Point defects in crystals that contain indium, computed distance to the site's neighbours, change in volume per atom and density of states near the Fermi level

Calculated values of distance to the site's neighbours, change in volume per atom and density of states near the Fermi level for 11 point defects in crystals that contain indium follow. Method: PBEsol. Program: VASP.

| crystal | crystal structure | defect | mean distance to neighbours (Å) | change in volume (%) | DOS within 0.4 eV of the Fermi level (states/eV per atom) |
|---|---|---|---|---|---|
| In2TeC | R3m | 25% Zn | 2.20 | -6.525 | 0.262 |
| Zr2InC | P6_3/mmc | 25% Zn | 3.15 | -1.849 | 0.462 |
| InH2F | P4/mmm | O-doped, cell of 32 atoms | 2.01 | -1.632 | 0.117 |
| InAuTe2 | R3m | Pt-doped, cell of 28 atoms | 2.58 | -0.915 | 0.219 |
| Nb2InC | P6_3/mmc | Sn-doped, cell of 32 atoms | 3.08 | -0.154 | 0.448 |
| InPd5P | P4/mmm | S-doped, cell of 28 atoms | 2.42 | 0.304 | 0.257 |
| Al2In | CdI2 type | Ga-doped, cell of 27 atoms | 3.02 | 0.344 | 0.423 |
| LaInPt | P-62m | 11.1% Pb | 3.24 | 0.521 | 0.607 |
| Ti2InN3 | P-3m1 | C-doped, cell of 24 atoms | 2.21 | 0.592 | 0.281 |
| In3AsPN | P3m1 | 25% O | 2.53 | 2.969 | 0.122 |
| Ga2InBi2Sb | P3m1 | Pb-doped, cell of 24 atoms | 3.00 | 2.988 | 0.160 |

Where the density of states near the Fermi level is higher, the distance to the site's neighbours is usually larger too. C-doped Ti2InN3 has a higher density of states near the Fermi level than Pb-doped Ga2InBi2Sb (0.281 states/eV per atom against 0.160 states/eV per atom). Its distance to the site's neighbours is nevertheless smaller: 2.21 Å against 3.00 Å. The highest density of states near the Fermi level belongs to LaInPt with 11.1% Pb, at 0.607 states/eV per atom. The lowest density of states near the Fermi level belongs to O-doped InH2F, at 0.117 states/eV per atom.